**Calculated density, mean nearest-neighbour distance and formation energy of crystals that contain indium**

The table below lists the density, mean nearest-neighbour distance and formation energy of 20 crystals that contain indium, as I calculated them with MS2 in VASP. The mean atomic mass is listed for reference and follows from the formula alone. These results say nothing about whether each crystal can be made. Some of the crystals have so far been described only on paper.

```
crystal,structure,density (g/cm³),mean nearest-neighbour distance (Å),mean atomic mass (u),formation energy (eV/atom)
TaInO4,P2/c,8.22,1.9629,60,-2.50
TaNbIn2O8,P2,7.22,1.9574,53,-2.46
AlInO3,cubic perovskite,6.41,1.9831,38,-2.06
In3Pd2,P-3m1,9.43,2.7411,111,-0.53
InPd6Sn,Fm-3m,11.55,2.8086,109,-0.53
Al2In2PN3,Pmm2,4.98,2.0440,45,-0.49
Al3InSbP3,Pmm2,3.59,2.4454,51,-0.44
Li2MgIn,Heusler,3.45,2.8799,38,-0.25
GaInN2,R3m,6.58,1.9851,53,-0.17
In3SbAsP,Cm,5.39,2.6176,95,-0.15
GaInSbAs,Pmm2,5.59,2.5779,95,-0.15
AlIn3Sb4,P-43m,5.37,2.7390,107,-0.11
MgInBi,P4/nmm,6.96,3.0623,116,-0.10
In4BiP3,P-43m,5.56,2.6206,95,-0.07
InAg6Sn,Fm-3m,10.17,2.9402,110,-0.06
Nb3In,Pm-3n,8.86,2.7194,98,-0.05
InBN2,P-4m2,6.43,1.7756,38,0.00
InCu6Sn,Fm-3m,9.46,2.6717,77,0.00
GaInSbN,Pmm2,6.47,2.2025,80,0.09
GaInAsN,R3m,6.04,2.2409,68,0.21
```

I find that a larger mean nearest-neighbour distance usually goes with a higher mean atomic mass here. The tendency does not hold for Li2MgIn and GaInSbN. The mean nearest-neighbour distance of Li2MgIn is larger (2.8799 Å against 2.2025 Å), but its mean atomic mass (38 u) is lower than that of GaInSbN (80 u). The mean nearest-neighbour distance ranges from 1.7756 Å for InBN2 to 3.0623 Å for MgInBi.